# Computed distance to the site's neighbours, change in volume per atom and density of states near the Fermi level across point defects in crystals that contain fluorine

Here are 12 point defects in crystals that contain fluorine with their distance to the site's neighbours, change in volume per atom and density of states near the Fermi level. Every value was computed with PBEsol, and the runs were done in VASP.

| crystal | crystal structure | defect | mean distance to neighbours (Å) | change in volume (%) | DOS within 0.4 eV of the Fermi level (states/eV per atom) |
|---|---|---|---|---|---|
| KCuF3 | cubic perovskite | 14.3% Au | 2.18 | 4.22 | 0.31 |
| KNb4O5F | P4/mmm | 20% B | 2.11 | 2.61 | 0.44 |
| CuSnPF | P4/mmm | 25% Ag | 2.37 | 1.62 | 0.16 |
| Ti2BrNF2 | Pmmm | 16.7% Te | 2.70 | 1.03 | 0.37 |
| Ag2F | CdI2 type | Au-doped, cell of 27 atoms | 2.65 | 0.25 | 0.12 |
| NbSF2 | P4/mmm | 25% Ta | 2.00 | 0.07 | 0.46 |
| Na2LiF4 | spinel | 12.5% In | 2.09 | -0.15 | 1.25 |
| TaTeF2 | P4/mmm | Sb-doped, cell of 32 atoms | 2.69 | -0.25 | 0.52 |
| RbAgF3 | I4/mcm | 16.7% O | 1.96 | -0.42 | 0.37 |
| Rb2KVF6 | Fm-3m | 16.7% O | 1.65 | -1.29 | 0.07 |
| InH2F | P4/mmm | S-doped, cell of 32 atoms | 2.42 | -1.34 | 0.11 |
| Cu2NF | P-4m2 | 12.5% O | 1.97 | -1.58 | 0.37 |

The change in volume per atom does not follow the density of states near the Fermi level in any obvious way here. At the top of the range, the density of states near the Fermi level of Na2LiF4 with 12.5% In is highest, at 1.25 states/eV per atom. At the bottom sits Rb2KVF6 with 16.7% O, with 0.07 states/eV per atom.